The values in the table below are the net spin moment per atom and volume per atom of 11 crystals of space group P4/mmm that contain oxygen, calculated with PBEsol using VASP. Unlike the other columns, the mean atomic mass was not calculated but simply taken from the formula.

\begin{tabular}{lrrr}
\hline
crystal & net moment per atom (μB) & mean atomic mass (u) & volume per atom (Å³) \\
\hline
HfVCu2O4 & 0.29 & 52.6 & 10.01 \\
La2AlCoO6 & 0.11 & 46.0 & 10.73 \\
EuSnSO2 & 1.36 & 66.9 & 16.88 \\
La2VPtO6 & 0.19 & 62.0 & 12.36 \\
Nd2TiZnO6 & 0.63 & 49.8 & 11.64 \\
Sr2VPO6 & 0.14 & 35.3 & 10.79 \\
La2VAlO6 & 0.17 & 45.2 & 11.13 \\
Ca2NiCuO6 & 0.14 & 29.8 & 10.41 \\
Ba3Fe2TeO5 & 0.74 & 66.5 & 17.51 \\
VCdSeO2 & 0.15 & 54.9 & 14.62 \\
TiNbSn2O6 & 0.02 & 47.4 & 12.48 \\
\hline
\end{tabular}

Of all the crystals in the table, EuSnSO2 has the largest net spin moment per atom, at 1.36 μB, while TiNbSn2O6 has the smallest, at 0.02 μB. The net spin moment per atom follows the mean atomic mass fairly well, in the sense that crystals whose mean atomic mass is higher mostly have a larger net spin moment per atom too.

Not every pair fits, though. TiNbSn2O6 has a mean atomic mass of 47.4 u and Sr2VPO6 one of 35.3 u, so TiNbSn2O6 is the one with the higher mean atomic mass, and still its net spin moment per atom of 0.02 μB is smaller than the 0.14 μB of Sr2VPO6. With a mean atomic mass of 66.9 u, EuSnSO2 is almost level with Ba3Fe2TeO5 at 66.5 u, but the net spin moment per atom is 1.36 μB for EuSnSO2 and 0.74 μB for Ba3Fe2TeO5.